**Calculated surface energy and mean nearest-neighbour distance for films with (100) faces**

We report the surface energy and mean nearest-neighbour distance of 13 films with (100) faces. Each value was calculated with SevenNet-l3i5, as implemented in SevenNet 0.13.0.

```
crystal,crystal structure,film,surface energy (J/m²),mean nearest-neighbour distance (Å)
MgSiO3(100),C2/m,18.5 Å,0.14,1.717
SiO2(100),rutile,10.5 Å,1.03,1.749
MgZnO2(100),Cmmm,15.5 Å,2.57,1.958
IrO2(100),rutile,9.1 Å,1.74,1.959
Ti2O3(100),Pnma,7.8 Å,0.72,1.981
Sr2HfRuO6(100),I4/m,8.5 Å,1.10,2.082
RbO(100),Immm,4.2 Å,0.26,2.082
YScO3(100),C2/m,5.8 Å,0.75,2.136
MnP(100),Pnma,7.7 Å,2.34,2.248
NiPdSi2(100),Pmn2_1,11.9 Å,1.44,2.323
ZrTiSi2(100),Pmn2_1,5.6 Å,1.84,2.573
NaAlGe(100),P4/nmm,6.2 Å,0.46,2.723
TiGa3(100),I4/mmm,3.8 Å,1.20,2.743
```

The mean nearest-neighbour distance and the surface energy show no clear relation in this set. The mean nearest-neighbour distance of MgZnO2(100) (1.958 Å) is close to that of Ti2O3(100) (1.981 Å), whereas their surface energy differs clearly, 2.57 J/m² compared with 0.72 J/m². Of the crystals in the table, TiGa3(100) has the largest mean nearest-neighbour distance (2.743 Å) and MgSiO3(100) the smallest mean nearest-neighbour distance (1.717 Å).